Calculated longitudinal speed of sound, effective hole mass and electronic permittivity of crystals that contain iodine

Below are 10 crystals that contain iodine. Their longitudinal speed of sound, effective hole mass and electronic permittivity were calculated with PBEsol. The program was VASP.

| crystal | structure | longitudinal speed of sound (km/s) | hole mass (mₑ) | electronic relative permittivity |
|---|---|---|---|---|
| K2IBrO6 | Cm | 3.47 | 0.590 | 3.64 |
| KI | rock salt | 2.53 | 0.983 | 2.95 |
| CsRbIBr | I4/mmm | 2.36 | 1.109 | 3.27 |
| Li4I3Br | Pm-3m | 3.27 | 0.815 | 4.14 |
| Na2AgI3 | P-3m1 | 2.75 | 0.842 | 4.46 |
| K3LiI4 | Pm-3m | 2.62 | 0.893 | 3.16 |
| Cs2AgBiI5Br | I4mm | 2.57 | 0.312 | 7.09 |
| CsI | CsCl type | 2.23 | 0.856 | 3.49 |
| K5ICl4 | R-3m | 3.52 | 1.161 | 2.54 |
| K2ICl | P4/mmm | 3.00 | 1.048 | 2.65 |

The electronic permittivity and the effective hole mass tend to move in opposite directions. There may be exceptions. Compare CsRbIBr with KI. CsRbIBr has an electronic permittivity of 3.27, KI one of 2.95. Still, CsRbIBr has a larger effective hole mass, with 1.109 mₑ against 0.983 mₑ. Na2AgI3 and K2IBrO6 also depart from the tendency: Na2AgI3 has the higher electronic permittivity (4.46 against 3.64), yet its effective hole mass is larger (0.842 mₑ against 0.590 mₑ). 4 crystals in the table contain bromine. Their mean effective hole mass is 0.707 mₑ. The mean for the others is 0.964 mₑ. The effective hole mass ranges from 0.312 mₑ for Cs2AgBiI5Br to 1.161 mₑ for K5ICl4.